A table of lattice parameter b and lattice parameter c for crystals of space group C222 that contain nickel

This table gathers lattice parameter b and lattice parameter c for 7 crystals of space group C222 that contain nickel. All of them came from PBEsol calculations run in SIESTA.

| crystal | b (Å) | c (Å) |
|---|---|---|
| CoNiSn8 | 11.57 | 6.133 |
| In8NiAu | 11.65 | 6.301 |
| NiCuSn8 | 11.57 | 6.319 |
| NiPdSn8 | 11.49 | 6.357 |
| In8CdNi | 11.12 | 6.455 |
| NiAgSn8 | 11.52 | 6.464 |
| NiAuSn8 | 11.48 | 6.470 |

Where the lattice parameter b was larger, the lattice parameter c was usually smaller. The tendency did not hold for In8NiAu and CoNiSn8. Although In8NiAu had the larger lattice parameter b, 11.65 Å against 11.57 Å, its lattice parameter c was larger (6.301 Å against 6.133 Å). Along the series NiCuSn8 11.57 Å, NiAgSn8 11.52 Å, NiAuSn8 11.48 Å, in which one element moved down a group of the periodic table, the lattice parameter b fell at every step.